The table lists the Debye temperature, longitudinal speed of sound and lattice parameter a of 7 crystals of space group Imm2 that contain tellurium, which we calculate with PET-OMAD-S+D3(BJ) in UPET.

```
crystal      elastic Debye temperature (K)  longitudinal speed of sound (km/s)  a (Å)
Zn5TeSeS3                              296                               4.728  3.896
Zn5Te2Se2S                             256                               4.224  4.034
Mg5Te2Se2S                             200                               4.163  4.278
Zn3Te2Se                               233                               3.944  4.145
ZnCd2Te3                               175                               3.390  4.417
Zn2CdHg2Te5                            158                               3.152  4.400
ZnHg2Te3                               142                               2.954  4.437
```

At 4.437 Å, the lattice parameter a of ZnHg2Te3 exceeds that of every other crystal here, and at 3.896 Å, the lattice parameter a of Zn5TeSeS3 falls below all the rest. A higher Debye temperature tends to go with a smaller lattice parameter a in this set. An exception is ZnCd2Te3, whose Debye temperature of 175 K is higher than that of Zn2CdHg2Te5 (158 K), while its lattice parameter a, 4.417 Å, is larger than that of Zn2CdHg2Te5, 4.400 Å. Splitting the table, we find a mean lattice parameter a of 4.088 Å for the 4 crystals that contain selenium and of 4.418 Å for all others.